## Crystals that contain oxygen: effective hole mass, mean nearest-neighbour distance, band gap and formation energy

Calculations with rev-vdW-DF2 in VASP 6.6.1 gave the effective hole mass, mean nearest-neighbour distance, band gap and formation energy of the 6 crystals that contain oxygen listed here.

\begin{tabular}{lrrrr}
\hline
crystal & hole mass (mₑ) & mean nearest-neighbour distance (Å) & band gap (eV) & formation energy (eV/atom) \\
\hline
ZnSn7O8 (Cm) & 2.4 & 2.14 & 0.49 & -1.30 \\
SnPbO2 (P4mm) & 1.9 & 2.26 & 0.74 & -1.36 \\
Ge5O6 (P2\_1/c) & 1.0 & 1.91 & 2.15 & -1.48 \\
MgGe3O4 (P4mm) & 1.3 & 2.04 & 1.03 & -1.51 \\
ScSbO3 (P4mm) & 0.6 & 2.04 & 0.62 & -2.42 \\
SO2 (Aea2) & 2.0 & 1.45 & 2.52 & -1.18 \\
\hline
\end{tabular}

- Of all entries, the band gap of SO2 was largest (2.52 eV), and that of ZnSn7O8 was smallest (0.49 eV).
- As a tendency, the mean nearest-neighbour distance was smaller for crystals with a larger band gap.
- Against this tendency, the mean nearest-neighbour distance of SnPbO2 (2.26 Å) was larger than that of ZnSn7O8 (2.14 Å), even though its band gap was larger (0.74 eV against 0.49 eV).